The table lists the distance to the site's neighbours and change in volume per atom of 15 point defects in crystals that contain phosphorus, calculated with PBEsol in VASP.

```
crystal      crystal structure                      defect  mean distance to neighbours (Å)  change in volume (%)
Li3PO4                  Pmn2_1                    16.7% Mn                           2.1019                 3.126
Li4Zn4As3P               P-43m  Cd-doped, cell of 24 atoms                           2.6298                 2.457
Al2GaBP4                  Pmm2  Si-doped, cell of 32 atoms                           2.3389                 2.378
K4Na4AsPCl2                 Pm  Te-doped, cell of 24 atoms                           3.3543                 2.309
Mg3AsP                    Pmm2  Sb-doped, cell of 30 atoms                           2.7790                 2.180
In2AsP                   P-4m2                    12.5% Sn                           2.7276                 1.444
Au2PbP2                   Cmcm  Cd-doped, cell of 30 atoms                           2.5008                 0.841
AlIn2P3                  P-3m1  Ga-doped, cell of 24 atoms                           2.5751                 0.241
AlGaPN                    P3m1   S-doped, cell of 36 atoms                           2.3287                 0.127
In3SbP2                   P3m1  Se-doped, cell of 24 atoms                           2.7404                −0.591
GaBP2                    P-4m2                      10% Si                           2.2394                −0.743
ZrRuP                     Pnma                     12.5% O                           2.6142                −1.028
GaIn2SbP2                 P3m1                    12.5% Mg                           2.5714                −1.086
GaAlP2                      Cm                    12.5% Ni                           2.2110                −1.552
GdP                  rock salt                       25% S                           2.8100                −1.787
```

Te-doped K4Na4AsPCl2 shows the largest distance to the site's neighbours in the table, 3.3543 Å, while Li3PO4 with 16.7% Mn shows the smallest, 2.1019 Å. For these crystals, the change in volume per atom and the distance to the site's neighbours appear unrelated. A mean distance to the site's neighbours of 2.8727 Å is found for the 4 crystals that contain arsenic, against 2.4574 Å for the remaining ones.